## Table of mean nearest-neighbour distance, density of states near the Fermi level and maximum atomic spin moment for films with (010) faces that contain oxygen

Here we look at 7 films with (010) faces that contain oxygen. Their mean nearest-neighbour distance, density of states near the Fermi level and maximum atomic spin moment were calculated in the unnamed plane-wave code with PBE, and the table below shows the results.

| crystal | crystal structure | film | mean nearest-neighbour distance (Å) | DOS within 0.2 eV of the Fermi level (states/eV per atom) | max. spin moment of an atom (μB) |
|---|---|---|---|---|---|
| Na2CoRuO4(010) | C2/m | 7.6 Å | 2.0405 | 0.4 | 2.5 |
| NaLaNi2O4(010) | Amm2 | 9.1 Å | 1.9646 | 0.4 | 0.5 |
| Mg3Zn4Cu2O9(010) | – | 15 Å, Cu at the surface | 1.9501 | 0.2 | 0.5 |
| TiRuO4(010) | Cmmm | 10.0 Å | 1.9221 | 0.5 | 0.8 |
| TiVO4(010) | Cmmm | 13.1 Å | 1.8723 | 0.4 | 0.8 |
| Li2CrO3(010) | Cc | 12.7 Å | 1.8577 | 0.4 | 2.0 |
| TiV3O8(010) | Immm | 9.7 Å | 1.8468 | 0.3 | 1.3 |

Knowing the maximum atomic spin moment of a crystal here tells you little about its mean nearest-neighbour distance, since the two show no clear connection. Of all the crystals here, Na2CoRuO4(010) has the largest mean nearest-neighbour distance (2.0405 Å), while TiV3O8(010) has the smallest (1.8468 Å).